## Crystals of two elements: computed phonon-limited resistivity at 300 K, electron mean free path at 300 K, volume per atom and electron–phonon coupling constant

Below are the phonon-limited resistivity at 300 K, electron mean free path at 300 K, volume per atom and electron–phonon coupling constant of 9 crystals of two elements. These were computed, not measured. We used PBEsol as run in the unnamed plane-wave code.

```
crystal,resistivity from phonons at 300 K (μΩ cm),electron mean free path at 300 K (nm),volume per atom (Å³),electron–phonon coupling λ
LiAg7 (Fm-3m),2.7,34.30,16.398,0.151
V3W (P4/mmm),14.6,3.48,13.626,0.805
MgSc (CsCl type),26.6,4.21,22.612,0.334
MgAg3 (P6_3/mmc),3.2,32.19,16.975,0.175
Ta3W (Fm-3m),9.0,6.04,17.051,0.593
InAu5 (R32),8.1,13.46,17.580,0.370
Al7Cu (Cmmm),5.7,13.41,15.446,0.449
VRe (CsCl type),9.4,11.56,13.577,0.358
MgPd3 (Cu3Au type),9.0,12.13,14.900,0.284
```

In these crystals, the volume per atom did not follow the electron mean free path at 300 K in any clear way. The 3 crystals that contain magnesium had a mean volume per atom of 18.162 Å³. The others averaged 15.613 Å³. Of all the crystals, MgSc reached the largest volume per atom: 22.612 Å³. VRe had the smallest volume per atom: 13.577 Å³.